### Films with (11-20) faces that contain nitrogen and their calculated minimum direct gap and ionisation energy

Below, minimum direct gap and ionisation energy for 6 films with (11-20) faces that contain nitrogen. All of it was calculated in the unnamed code at the LDA level.

| crystal | crystal structure | film | minimum direct gap (eV) | ionisation energy (eV) |
|---|---|---|---|---|
| Y2ScInN4(11-20) | R-3m | 5.0 Å | 0.29 | 3.58 |
| In4As3N(11-20) | R3m | 10.2 Å | 0.35 | 5.11 |
| MgSnN2(11-20) | R3m | 8.4 Å | 0.23 | 5.23 |
| Ga5AsP2N2(11-20) | R3m | 5.4 Å | 0.75 | 5.39 |
| Zr2SN2(11-20) | P6_3/mmc | 7.1 Å | 1.61 | 5.92 |
| BN(11-20) | wurtzite | 3.8 Å | 2.62 | 6.42 |

The ionisation energy spans from Y2ScInN4(11-20), at 3.58 eV, to BN(11-20), at 6.42 eV. On the whole, the crystals with a higher ionisation energy are also the ones with a larger minimum direct gap. MgSnN2(11-20) breaks this: its ionisation energy is higher than that of Y2ScInN4(11-20), 5.23 eV against 3.58 eV, yet its minimum direct gap is smaller, 0.23 eV against 0.29 eV.